Calculated densities of states near the Fermi level of crystals of three elements

The densities of states near the Fermi level shown below were not measured but calculated, with PBE+D3 in Quantum ESPRESSO 7.5, for 6 crystals of three elements. Before these calculations, the crystal structures had already been relaxed with a different method, PBE. One column needs no calculation at all: the mean atomic mass comes straight from the formula of each crystal.

```
crystal	structure	DOS within 0.2 eV of the Fermi level (states/eV per atom)	mean atomic mass (u)
MgCu2N2	P-3m1	0.675	35.88
MgHg2N2	P-3m1	0.476	90.70
GePb2C	P-4m2	0.336	124.76
CsBaSb4	Pm	0.298	126.21
InAuP2	P-4m2	0.230	93.43
BSi2N	Pmm2	0.179	20.25
```

If we compare the density of states near the Fermi level with the mean atomic mass, no clear pattern appears in these data. Averaged over the 3 crystals that contain nitrogen, the density of states near the Fermi level is 0.443 states/eV per atom. For all the other crystals, the average is 0.288 states/eV per atom.